**Table of band gaps for crystals that contain iodine**

This table contains 12 crystals that contain iodine. Their band gaps were computed with PBEsol in FLEUR MaX-R8.1. No calculation is involved in the mean atomic mass, which is given by the formula of each crystal.

```
crystal	structure	mean atomic mass (u)	band gap (eV)
CsGeI3	R3m	117.25	0.71
Ag5I4F	I4/mmm	106.59	0.00
LiI	wurtzite	66.92	4.31
CsTiICl2	P4/mmm	75.72	0.00
CsSnI3	cubic perovskite	126.46	0.15
MgZnAsI	P3m1	72.88	0.40
Sr2PI	R-3m	83.28	1.45
Ca2PI	P3m1	59.51	1.92
CsPbI2Cl	Pmmm	125.87	2.23
Rb2SnI6	Fm-3m	116.78	0.00
Cs3RbIBrCl2	P4/mmm	95.24	4.13
RbPbI2Br	P4/mmm	125.27	1.19
```

Within this set, the band gap gives no clear indication of the mean atomic mass.

Band gaps calculated with PBEsol are usually smaller than measured ones.